**A look at distance to the site's neighbours and change in volume per atom in point defects in crystals that contain tin**

The table below lists the distance to the site's neighbours and change in volume per atom of 10 point defects in crystals that contain tin, all calculated with r2SCAN in the unnamed code.

```
crystal     crystal structure                      defect  mean distance to neighbours (Å)  change in volume (%)
SrSnO3                   Pnma  Zr-doped, cell of 40 atoms                           2.0820                   0.6
Si3Ge3SnC                Pmm2                    16.7% Al                           2.1694                   0.6
Si4Ge5Sn                  R3m  Ga-doped, cell of 40 atoms                           2.4289                   0.1
Cu2ZnSnS4                 I-4   Y-doped, cell of 32 atoms                           2.5872                   1.1
BaSn3S4                    Pm  In-doped, cell of 32 atoms                           2.6136                  −0.4
ZnSnSb2                 I-42d  Ge-doped, cell of 40 atoms                           2.6830                  −1.0
Sn                    diamond                    6.25% Al                           2.6958                  −2.4
SnS                      Pnma  As-doped, cell of 32 atoms                           2.7170                  −0.8
Au5Sn                     R32  Pd-doped, cell of 24 atoms                           2.8990                  −1.7
Ge3SnTe3Se                 Pm  Ag-doped, cell of 32 atoms                           3.0855                  −2.1
```

Where the distance to the site's neighbours is larger, the change in volume per atom is mostly smaller. The tendency has exceptions, among them Pd-doped Au5Sn and Sn with 6.25% Al. Although the distance to the site's neighbours of Pd-doped Au5Sn is larger, at 2.8990 Å against 2.6958 Å, its change in volume per atom is larger: −1.7 % against −2.4 %. With a distance to the site's neighbours of 2.5872 Å against 2.6136 Å, Y-doped Cu2ZnSnS4 and In-doped BaSn3S4 are close in that respect. Their changes in volume per atom are not, at 1.1 % and −0.4 %.